Table contents: gap between filled and empty levels, outward shift of the neighbours and maximum shift of a host atom of 6 point defects in crystals that contain oxygen, from PBEsol calculations performed with GPAW.

```json
[
  {"crystal": "GeSnO4", "crystal structure": "Pmn2_1", "defect": "Ge vacancy, cell of 23 atoms", "gap between filled and empty levels (eV)": 0.00, "mean outward shift of neighbours (Å)": 0.1, "max. shift of a host atom (Å)": 0.3},
  {"crystal": "SiO2", "crystal structure": "I-42d", "defect": "Si vacancy, cell of 23 atoms", "gap between filled and empty levels (eV)": 0.00, "mean outward shift of neighbours (Å)": -0.1, "max. shift of a host atom (Å)": 0.3},
  {"crystal": "In2CdO4", "crystal structure": "spinel", "defect": "Cd vacancy, cell of 27 atoms", "gap between filled and empty levels (eV)": 0.00, "mean outward shift of neighbours (Å)": 0.1, "max. shift of a host atom (Å)": 0.1},
  {"crystal": "GeO2", "crystal structure": "P4_2/mnm", "defect": "O vacancy, cell of 23 atoms", "gap between filled and empty levels (eV)": 1.28, "mean outward shift of neighbours (Å)": -0.1, "max. shift of a host atom (Å)": 0.1},
  {"crystal": "SiGeO4", "crystal structure": "P2_1/c", "defect": "Ge-on-Si antisite, cell of 36 atoms", "gap between filled and empty levels (eV)": 2.79, "mean outward shift of neighbours (Å)": 0.1, "max. shift of a host atom (Å)": 0.1},
  {"crystal": "BaSrZrGeO6", "crystal structure": "F-43m", "defect": "Sr-on-Ba antisite, cell of 40 atoms", "gap between filled and empty levels (eV)": 4.06, "mean outward shift of neighbours (Å)": 0.0, "max. shift of a host atom (Å)": 0.0}
]
```

In most cases the gap between filled and empty levels is smaller where the maximum shift of a host atom is larger.